**Shear modulus, bulk modulus and volume per atom of elemental crystals**

Listed below are 10 elemental crystals together with their shear modulus, bulk modulus and volume per atom, as obtained from calculations with SevenNet-l3i5 in SevenNet.

| crystal | shear modulus (GPa) | bulk modulus (GPa) | volume per atom (Å³) |
|---|---|---|---|
| Sn (diamond) | 6 | 27 | 36.82 |
| Te (P3_121) | 6 | 25 | 35.42 |
| Sn (I4/mmm) | 3 | 45 | 28.11 |
| Ge (diamond) | 27 | 60 | 23.76 |
| Mg (fcc) | 9 | 36 | 23.00 |
| Ge (Ia-3) | 13 | 50 | 22.00 |
| Ge (I4_1/amd) | 13 | 61 | 19.28 |
| Ti (P6/mmm) | 18 | 93 | 17.01 |
| Al (P6_3/mmc) | 17 | 75 | 16.46 |
| C (diamond) | 380 | 451 | 5.69 |

- The volume per atom ranges from 5.69 Å³ for C to 36.82 Å³ for Sn (diamond).
- The data suggest an inverse link between volume per atom and bulk modulus, in the sense that a lower bulk modulus is mostly found together with a larger volume per atom.
- A counterexample is provided by Sn (diamond) and Te. The former has the larger volume per atom, 36.82 Å³ as opposed to 35.42 Å³, but the higher bulk modulus, 27 GPa as opposed to 25 GPa.